Crystals that contain strontium, calculated mean nearest-neighbour distance and density

Calculations with CHGNet 0.3.0 in the chgnet package gave the mean nearest-neighbour distance and density of 13 crystals that contain strontium, which are listed here. The mean atomic mass is derived from the formula of each crystal and is not a calculated quantity.

\begin{tabular}{lrrr}
\hline
crystal & mean nearest-neighbour distance (Å) & density (g/cm³) & mean atomic mass (u) \\
\hline
Sr2MnSiO6 (P-3m1) & 2.0062 & 4.707 & 35 \\
SrCaZrMnO6 (Pmmm) & 2.1198 & 4.770 & 37 \\
Sr2MnGeO6 (P-3m1) & 2.0895 & 5.038 & 40 \\
BaSrTi2O6 (Pm) & 2.0559 & 5.335 & 42 \\
Sr2TiRuO6 (P4/mmm) & 2.1311 & 5.610 & 42 \\
Sr2MgTeO6 (Fm-3m) & 2.1324 & 5.435 & 42 \\
Sr2ZrNbO6 (I4/m) & 2.1836 & 5.416 & 46 \\
Sr3Ru2O7 (I4/mmm) & 2.1435 & 5.891 & 48 \\
Sr2ZrSnO6 (P4/mmm) & 2.2337 & 5.562 & 48 \\
Sr2CrReO6 (Fm-3m) & 2.1353 & 6.808 & 51 \\
Sr3Zr2HfO9 (P4/mmm) & 2.2570 & 5.818 & 51 \\
Sr3ZrHf2O9 (P4/mmm) & 2.2475 & 6.563 & 57 \\
Sr2CdPt2 (Immm) & 2.9227 & 8.866 & 136 \\
\hline
\end{tabular}

Where the mean atomic mass is higher, the mean nearest-neighbour distance is usually larger as well. BaSrTi2O6 and SrCaZrMnO6 run against this tendency: BaSrTi2O6 has the higher mean atomic mass (42 u against 37 u), yet its mean nearest-neighbour distance is smaller (2.0559 Å against 2.1198 Å). The tendency also fails for Sr2CrReO6 relative to Sr2ZrNbO6. With a higher mean atomic mass of 51 u compared with 46 u, Sr2CrReO6 nevertheless shows a smaller mean nearest-neighbour distance, 2.1353 Å against 2.1836 Å. Of the crystals listed, Sr2CdPt2 has the largest mean nearest-neighbour distance (2.9227 Å) and Sr2MnSiO6 the smallest mean nearest-neighbour distance (2.0062 Å).

These calculations do not establish whether all of the crystals can be made. Some of them exist only on paper.